Calculated c-axis lattice thermal conductivity at 300 K, volume per atom and band gap for crystals of two elements

Calculations with PBEsol in VASP give the c-axis lattice thermal conductivity at 300 K, volume per atom and band gap shown here. The set holds 13 crystals of two elements.

\begin{tabular}{lrrrr}
\hline
crystal & structure & c-axis lattice thermal conductivity at 300 K (W/(m K)) & volume per atom (Å³) & band gap (eV) \\
\hline
BP & R-3m & 309 & 11.60 & 0.664 \\
BeS & wurtzite & 141 & 14.20 & 3.449 \\
MoN2 & P6\_3/mmc & 136 & 9.31 & 1.078 \\
InN & wurtzite & 135 & 15.50 & 0.000 \\
GaN & R3m & 128 & 11.36 & 1.793 \\
Si7C & I-42m & 66 & 17.07 & 0.246 \\
InN & R3m & 63 & 15.51 & 0.000 \\
Na2O & rutile & 9 & 16.54 & 1.021 \\
Al2Se3 & I4\_1md & 2 & 27.22 & 2.387 \\
HgS & wurtzite & 2 & 25.54 & 0.000 \\
HgTe & wurtzite & 2 & 34.64 & 0.000 \\
Ga2Se3 & I4\_1md & 1 & 27.51 & 1.723 \\
NaS & P6\_3/mmc & 1 & 21.58 & 1.227 \\
\hline
\end{tabular}

Crystals with a larger volume per atom mostly have a lower c-axis lattice thermal conductivity at 300 K. The trend is not strict. Take HgTe and NaS. HgTe has the larger volume per atom, 34.64 Å³ against 21.58 Å³. But its c-axis lattice thermal conductivity at 300 K is higher, 2 W/(m K) against 1 W/(m K). BP and MoN2 also break the pattern. BP has the larger volume per atom, 11.60 Å³ against 9.31 Å³. Yet its c-axis lattice thermal conductivity at 300 K is higher: 309 W/(m K) against 136 W/(m K).